Computed change in volume per atom and distance to the site's neighbours across point defects in crystals that contain hydrogen

What follows is a table of change in volume per atom and distance to the site's neighbours for 12 point defects in crystals that contain hydrogen, computed with MACE-MPA-0+D3(BJ) in MACE.

| crystal | crystal structure | defect | change in volume (%) | mean distance to neighbours (Å) |
|---|---|---|---|---|
| CdH2O2 | P-3m1 | Bi-doped, cell of 45 atoms | 1.3 | 2.393 |
| SrH4O3 | Pmc2_1 | Ba-doped, cell of 32 atoms | 3.6 | 3.029 |
| Ga3P3H2 | R3m | Ge-doped, cell of 32 atoms | 2.5 | 1.539 |
| CuH2SO5 | P-1 | 10% N | -0.3 | 1.511 |
| ScHO2 | Cmc2_1 | 6.25% N | 1.8 | 1.035 |
| InHO2 | Pmn2_1 | Zr-doped, cell of 32 atoms | 1.2 | 2.152 |
| MgH2 | rutile | In-doped, cell of 48 atoms | 1.4 | 1.964 |
| RbMgH3 | cubic perovskite | K-doped, cell of 40 atoms | -0.9 | 2.845 |
| KB3H3 | Fm-3m | Cs-doped, cell of 56 atoms | 4.0 | 3.227 |
| GaHO2 | Pnma | 12.5% Pb | 6.4 | 2.239 |
| AlGaH6 | Imma | Sn-doped, cell of 32 atoms | 5.9 | 1.869 |
| CsCaH3 | R-3m | Lu-doped, −1% biaxial strain in the (111) plane, cell of 35 atoms | -0.9 | 2.119 |

The 3 crystals that contain gallium have a mean change in volume per atom of 4.9 %, the others one of 1.2 %. There's no obvious connection between distance to the site's neighbours and change in volume per atom in these numbers.